The table below lists the elastic constant C12 and shear modulus of 11 crystals of space group R3m, all calculated with PET-OMAD-S in UPET.

| crystal | C12 (GPa) | shear modulus (GPa) |
|---|---|---|
| In8As4PN3 | 48.64 | 24.41 |
| Hf3Ta2Nb2N7 | 147.19 | 140.12 |
| TiWCN | 171.82 | 167.64 |
| Sc2AlIn2N5 | 120.57 | 120.52 |
| SiGePbC | 46.77 | 39.64 |
| TiNbN2 | 181.75 | 46.66 |
| Hg5Te2Se2S | 35.59 | 12.33 |
| Al2GaInP4 | 50.44 | 38.08 |
| Ti2TaNbN4 | 156.17 | 143.45 |
| Cd8TeSe4S3 | 42.74 | 14.27 |
| AlBSbP | 51.98 | 52.26 |

Of all the entries, TiNbN2 comes out with the highest elastic constant C12 (181.75 GPa) and Hg5Te2Se2S with the lowest elastic constant C12 (35.59 GPa). The elastic constant C12 and the shear modulus go roughly together in this table, in that a higher elastic constant C12 usually comes with a higher shear modulus. One exception is TiNbN2 against Hf3Ta2Nb2N7: TiNbN2 has the higher elastic constant C12 (181.75 GPa against 147.19 GPa), yet its shear modulus is lower, at 46.66 GPa compared with 140.12 GPa. Averaged over the 3 entries that contain titanium, the elastic constant C12 comes to 169.91 GPa, against 67.99 GPa for the remaining crystals.